# Computed minimum optical phonon frequency and volume per atom of crystals that contain sulfur

For 8 crystals that contain sulfur, the table gives the minimum optical phonon frequency and volume per atom that CP2K yields at the PBE+D4 level.

| crystal | min. optical phonon at Γ (cm⁻¹) | volume per atom (Å³) |
|---|---|---|
| Zn3HgSe2S2 (P3m1) | 26.51 | 22.798 |
| GaTlS2 (P-6m2) | 27.94 | 24.311 |
| In4TeSe2S (P3m1) | 18.88 | 30.224 |
| ZnHgS2 (P-4m2) | 41.04 | 22.619 |
| Cd2SeS (P3m1) | 30.15 | 26.949 |
| InS (R3m) | 47.05 | 26.081 |
| KBiS2 (R-3m) | 77.76 | 26.902 |
| Al2SeS (P-6m2) | 27.48 | 22.784 |

We find no clear link between the minimum optical phonon frequency and the volume per atom in this set. At 77.76 cm⁻¹, the minimum optical phonon frequency of KBiS2 exceeds that of every other crystal here, and at 18.88 cm⁻¹, the minimum optical phonon frequency of In4TeSe2S falls below all the rest.